Point defects in crystals that contain oxygen: maximum gap near the Fermi level, maximum atomic spin moment and distance to the site's neighbours

The following table contains calculated values of the maximum gap near the Fermi level, maximum atomic spin moment and distance to the site's neighbours for 14 point defects in crystals that contain oxygen. The calculations were carried out in the unnamed plane-wave code with PBEsol.

| crystal | crystal structure | defect | max. gap near the Fermi level (eV) | max. spin moment of an atom (μB) | mean distance to neighbours (Å) |
|---|---|---|---|---|---|
| Y2O3 | P-3m1 | 3.7% As | 2.7 | 0.37 | 2.65 |
| Si2N2O | Cmc2_1 | 8.33% Sb | 2.7 | 0.29 | 2.44 |
| Ba2ZrTiO6 | P4mm | As-doped, cell of 40 atoms | 0.9 | 0.29 | 2.40 |
| ZrO2 | Pca2_1 | 12.5% Ca | 3.6 | 0.37 | 2.35 |
| CrClO | – | Sn-doped, sheet, cell of 24 atoms | 0.6 | 2.34 | 2.27 |
| Mg2BiAsO6 | Cmcm | 4.17% P | 1.6 | 0.34 | 2.20 |
| HfTiO4 | P2_1/m | N-doped, cell of 24 atoms | 2.6 | 0.53 | 2.12 |
| Ta2NiO6 | P4_2/mnm | 25% Cr | 0.7 | 2.49 | 2.00 |
| MgZnO2 | P3m1 | Cu-doped, cell of 36 atoms | 0.9 | 0.58 | 1.98 |
| Ta2O5 | Cmmm | 10% N, +0.8% biaxial strain in the (001) plane | 1.1 | 0.49 | 1.94 |
| GeO2 | P3_121 | Zn-doped, cell of 27 atoms | 2.8 | 0.37 | 1.87 |
| AlCuO2 | P6_3/mmc | Fe-doped, cell of 32 atoms | 0.2 | 2.62 | 1.86 |
| Na2MoO4 | spinel | Nb-doped, cell of 56 atoms | 4.3 | 0.18 | 1.85 |
| Li2CrO4 | Cmcm | 25% V | 2.3 | 0.20 | 1.71 |

Fe-doped AlCuO2 is found to have the largest maximum atomic spin moment in the table (2.62 μB), while Nb-doped Na2MoO4 has the smallest (0.18 μB). For most entries, a larger maximum gap near the Fermi level is accompanied by a smaller maximum atomic spin moment. ZrO2 with 12.5% Ca and Li2CrO4 with 25% V run against this tendency. Although ZrO2 with 12.5% Ca has the larger maximum gap near the Fermi level (3.6 eV, compared with 2.3 eV for Li2CrO4 with 25% V), its maximum atomic spin moment of 0.37 μB is larger than the 0.20 μB of Li2CrO4 with 25% V.